**Crystals that contain magnesium: mean nearest-neighbour distance and minimum direct gap**

Here we have calculated the mean nearest-neighbour distance and minimum direct gap for 6 crystals that contain magnesium, using r2SCAN+D4 as the method and VASP 6.6.1 as the program, and collected the results in a table. The values of mean atomic mass are not outcomes of the calculations but follow from the formula of each crystal.

```
crystal             mean atomic mass (u)  mean nearest-neighbour distance (Å)  minimum direct gap (eV)
MgI2 (CdI2 type)                      93                                 2.92                      4.5
MgF2 (CdI2 type)                      21                                 1.99                      7.9
MgBr2 (CdI2 type)                     61                                 2.67                      5.2
MgTe (zinc blende)                    76                                 2.79                      3.2
MgCl2 (CdI2 type)                     32                                 2.49                      6.5
NaMgAs (P4/nmm)                       41                                 2.76                      1.7
```

As a rule of thumb for this table, a higher mean atomic mass mostly comes with a larger mean nearest-neighbour distance, even if not every pair of crystals follows it. An exception can be found in MgBr2 and NaMgAs. With 61 u, MgBr2 has a higher mean atomic mass than NaMgAs with 41 u, yet its mean nearest-neighbour distance (2.67 Å) is smaller than the mean nearest-neighbour distance of NaMgAs (2.76 Å).